# The bulk modulus and longitudinal speed of sound of crystals of three elements

We collect here the bulk modulus and longitudinal speed of sound of 12 crystals of three elements. LDA calculations in the unnamed code provide every value.

| crystal | structure | bulk modulus (GPa) | longitudinal speed of sound (km/s) |
|---|---|---|---|
| Cu2BrCl | R-3m | 82 | 4.060 |
| Pd2As3P | P1 | 104 | 4.885 |
| Pd2AsP3 | P1 | 121 | 5.647 |
| Cr2Pd3Pt3 | Fmmm | 257 | 5.184 |
| Sn2SeS3 | R-3m | 43 | 4.004 |
| NaCrO2 | C2/m | 144 | 7.485 |
| Y2Te2S | P-6m2 | 55 | 3.992 |
| MnCo2Si | Heusler | 263 | 7.297 |
| ZrHf3O8 | Cmmm | 233 | 6.603 |
| AlOs2Mo | Heusler | 311 | 5.632 |
| ZrSi3O8 | Cmmm | 278 | 10.162 |
| Ga2AsP | P3m1 | 82 | 5.516 |

The bulk modulus and the longitudinal speed of sound mostly rise together in this table. Compare AlOs2Mo with NaCrO2: the bulk modulus of AlOs2Mo, 311 GPa, exceeds that of NaCrO2, 144 GPa, yet the longitudinal speed of sound of AlOs2Mo, 5.632 km/s, is lower than the 7.485 km/s of NaCrO2. AlOs2Mo has the highest bulk modulus in the table, 311 GPa, and Sn2SeS3 the lowest, 43 GPa.